Calculations with PBE in CP2K 2026.2 give the electron affinity and minimum direct gap shown here. The set holds 13 films with (010) faces. The geometry was not relaxed here. That step used PBEsol beforehand.

```
crystal                crystal structure                    film  electron affinity (eV)  minimum direct gap (eV)
Li4BrCl3(010)                       C2/m                   7.3 Å                   1.860                      4.9
LuTaO4(010)                         P2/c                  10.8 Å                   3.569                      4.3
NaLiH4N2(010)                       Fdd2                  10.5 Å                   1.506                      2.4
HfO2(010)                         P2_1/c                   7.8 Å                   1.728                      2.0
Ge2N2O(010)                           Cc                   8.1 Å                   4.851                      1.8
Al3InAs4(010)                         Cm                   8.2 Å                   3.984                      1.5
SiGe3Sn2(010)                         Cm         6.3 Å, H-capped                   3.124                      1.5
Si3GeC(010)                           Cm                   3.5 Å                   4.222                      1.4
ZrHfS4(010)                       P2_1/m                   7.5 Å                   4.390                      1.3
PdPtSe4(010)                      P2_1/c                   5.9 Å                   4.215                      1.0
ScGe2SbTe5(010)                       Cm                   5.9 Å                   3.694                      1.0
Sc5Al5In10Sb4N16(010)                  –  8 Å, Sb at the surface                   4.396                      0.9
AlGaIn3As5(010)                       Cm                   6.3 Å                   4.625                      0.6
```

- Of all the crystals here, Li4BrCl3(010) has the largest minimum direct gap. Its value is 4.9 eV. The smallest minimum direct gap is that of AlGaIn3As5(010), 0.6 eV.
- Crystals with a larger electron affinity mostly have a smaller minimum direct gap. The trend is not strict.
- Take Ge2N2O(010) and ScGe2SbTe5(010). Ge2N2O(010) has the larger electron affinity, 4.851 eV against 3.694 eV. But its minimum direct gap is larger, 1.8 eV against 1.0 eV.
- Of the crystals listed, 3 contain indium. On average their minimum direct gap is 1.0 eV, against 2.2 eV for the rest.